A table of crystals of space group I-42d with their mean nearest-neighbour distance and density

We list below the mean nearest-neighbour distance and density of 11 crystals of space group I-42d. None of these numbers is measured: all come from MS-PBEl calculations run in VASP.

```
crystal  mean nearest-neighbour distance (Å)  density (g/cm³)
CdGeAs2                                 2.51            5.413
GaCuS2                                  2.31            4.330
GaAuSe2                                 2.50            7.124
LiGaSe2                                 2.47            4.048
HfGe2N4                                 1.89            7.657
GaAgSe2                                 2.50            5.507
GaCuSe2                                 2.42            5.454
CuBSe2                                  2.16            5.692
CdSnAs2                                 2.65            5.479
AgInTe2                                 2.79            5.832
MgGeAs2                                 2.50            4.056
```

If we sort the crystals by density, their mean nearest-neighbour distance follows no clear pattern. Of all the crystals in the table, HfGe2N4 has the highest density, 7.657 g/cm³, and LiGaSe2 the lowest, 4.048 g/cm³.